### Calculated minimum optical phonon frequency, maximum zone-centre phonon frequency without LO shift and density for crystals of space group Imm2 that contain nitrogen

Values of minimum optical phonon frequency, maximum zone-centre phonon frequency without LO shift and density for 10 crystals of space group Imm2 that contain nitrogen follow. They were calculated with PBEsol in VASP.

```
crystal,min. optical phonon at Γ (cm⁻¹),"max. phonon at Γ, no LO shift (cm⁻¹)",density (g/cm³)
VMoN2,272.5,641,7.92
Ga3P2N,102.6,578,4.71
YSc3InN5,101.1,608,5.60
Ga3AsPN,72.1,457,5.18
AlIn2SbN2,66.0,671,5.98
AlGa2As2N,63.2,485,5.08
In3P2N,62.5,503,5.38
In3AsPN,45.5,398,5.72
CaSi6N8,-25.5,1078,3.02
ScAlInN3,-98.6,600,5.87
```

Maximum zone-centre phonon frequency without LO shift and density show no clear relation in this table. VMoN2 has the highest density (7.92 g/cm³), CaSi6N8 the lowest density (3.02 g/cm³).

In the table, a negative value stands for an imaginary frequency. Such a frequency shows that the structure is unstable in the given form.